### Calculated distance to the site's neighbours and change in volume per atom of silver-doped crystals that contain iridium

Given below: distance to the site's neighbours and change in volume per atom of 6 silver-doped crystals that contain iridium. All values were calculated with r2SCAN, using VASP 6.6.1.

```
crystal      crystal structure                      defect  mean distance to neighbours (Å)  change in volume (%)
Zr2Ir                   I4/mcm  Ag-doped, cell of 24 atoms                           2.8751                   0.0
PtIr                      R-3m  Ag-doped, cell of 32 atoms                           2.7761                   0.3
YIr2               cubic Laves  Ag-doped, cell of 24 atoms                           2.7205                   0.8
Ni2Ir3RuSi3               P3m1  Ag-doped, cell of 36 atoms                           2.6889                   1.0
GaIr                 CsCl type  Ag-doped, cell of 32 atoms                           2.6491                   0.8
LiBeCuIr                 F-43m  Ag-doped, cell of 32 atoms                           2.4587                   1.7
```

The change in volume per atom tends to be smaller where the distance to the site's neighbours is larger. This does not hold for Ag-doped Ni2Ir3RuSi3 and Ag-doped GaIr. The distance to the site's neighbours of Ag-doped Ni2Ir3RuSi3, 2.6889 Å, exceeds the 2.6491 Å of Ag-doped GaIr, but the change in volume per atom of Ag-doped Ni2Ir3RuSi3 is larger: 1.0 % against 0.8 %. Of all entries, Ag-doped LiBeCuIr has the largest change in volume per atom and Ag-doped Zr2Ir the smallest: 1.7 % and 0.0 %.